This table gives calculated values of outward shift of the neighbours and maximum shift of a host atom for 14 point defects in crystals that contain phosphorus. The calculations were done with PET-OMat-S in UPET.

| crystal | crystal structure | defect | mean outward shift of neighbours (Å) | max. shift of a host atom (Å) |
|---|---|---|---|---|
| AlIn3P3N | Amm2 | In vacancy (next to 2 N and 2 P), cell of 31 atoms | 0.177 | 0.56 |
| MgVPBr | P4/mmm | V-on-Mg antisite, cell of 32 atoms | −0.073 | 0.08 |
| BP | zinc blende | B-on-P antisite, cell of 54 atoms | −0.157 | 0.16 |
| Al3SbAsP | P3m1 | Al vacancy (next to 3 P and 1 Sb), cell of 23 atoms | −0.153 | 0.55 |
| Cs4PCl | Pmc2_1 | Cl vacancy, cell of 23 atoms | 0.069 | 0.22 |
| AlGaIn2P4 | R3m | P-on-Ga antisite, cell of 32 atoms | −0.030 | 0.19 |
| AlGa2AsP2 | P3m1 | As vacancy, cell of 23 atoms | −0.150 | 0.18 |
| Al2AsP | R3m | P-on-As antisite, cell of 64 atoms | −0.067 | 0.07 |
| In7As6P | R3 | In vacancy (site 1 of 3), cell of 27 atoms | −0.223 | 0.26 |
| Al5In3P8 | Cm | Al-on-P antisite (site 7 of 8), cell of 32 atoms | 0.154 | 0.19 |
| TiPBr | – | P-on-Ti antisite, sheet, cell of 36 atoms | 0.075 | 0.12 |
| Al3Ga2Sb4P | R3m | Al vacancy (next to 4 Sb), cell of 29 atoms | −0.314 | 0.36 |
| AlP | zinc blende | P-on-Al antisite, cell of 32 atoms | 0.020 | 0.02 |
| GaIn3As3P | Pmm2 | As-on-Ga antisite, cell of 32 atoms | 0.098 | 0.11 |

For these crystals, the maximum shift of a host atom and the outward shift of the neighbours do not appear to be related in any clear way. The largest maximum shift of a host atom in this table is that of the In vacancy in AlIn3P3N, 0.56 Å, while the smallest is that of the P-on-Al antisite in AlP, 0.02 Å.